The calculations used r2SCAN+rVV10 as implemented in the unnamed code. They were carried out for 14 films with (100) faces. The table gives the resulting ionisation energy and band gap.

| crystal | crystal structure | film | ionisation energy (eV) | band gap (eV) |
|---|---|---|---|---|
| Li3PS4(100) | I-42m | 13.9 Å | 5.99 | 2.48 |
| In3SbAsP(100) | Imm2 | 8.7 Å | 4.91 | 0.91 |
| InTlS2(100) | I4/mcm | 3.9 Å | 5.91 | 1.82 |
| ZrTiO4(100) | Pmma | 7.8 Å | 6.95 | 2.82 |
| BiVO4(100) | P4/nbm | 8.4 Å | 7.17 | 1.57 |
| KLaTi2O6(100) | I-42m | 8.2 Å | 6.44 | 2.72 |
| Mg2AlAgS4(100) | I-42m | 5.7 Å | 6.35 | 2.00 |
| Bi2SO2(100) | Pnnm | 7.6 Å | 5.10 | 1.96 |
| Ga3As2P(100) | I-4m2 | 6.0 Å | 5.33 | 0.46 |
| Ca2PtO4(100) | Pbam | 11.4 Å | 4.41 | 0.65 |
| InHO2(100) | Pmn2_1 | 6.7 Å | 6.94 | 2.25 |
| HfTiO4(100) | C2/m | 10.3 Å | 6.23 | 2.72 |
| Si5C(100) | I-4m2 | 3.6 Å, H-capped | 4.47 | 1.14 |
| CuSbS2(100) | Pnma | 9.0 Å | 5.14 | 0.38 |

Where the band gap is larger, the ionisation energy is mostly higher too. Li3PS4(100) does not fit this pattern when set beside BiVO4(100). Its band gap is larger, 2.48 eV against 1.57 eV. Its ionisation energy is lower, 5.99 eV against 7.17 eV. The tendency also fails for Si5C(100) relative to Ga3As2P(100). Here Si5C(100) is the crystal with the larger band gap, 1.14 eV as opposed to 0.46 eV. Its ionisation energy, however, is lower than that of Ga3As2P(100), with 4.47 eV as opposed to 5.33 eV. ZrTiO4(100) has the largest band gap of the table, 2.82 eV. CuSbS2(100) has the smallest, 0.38 eV.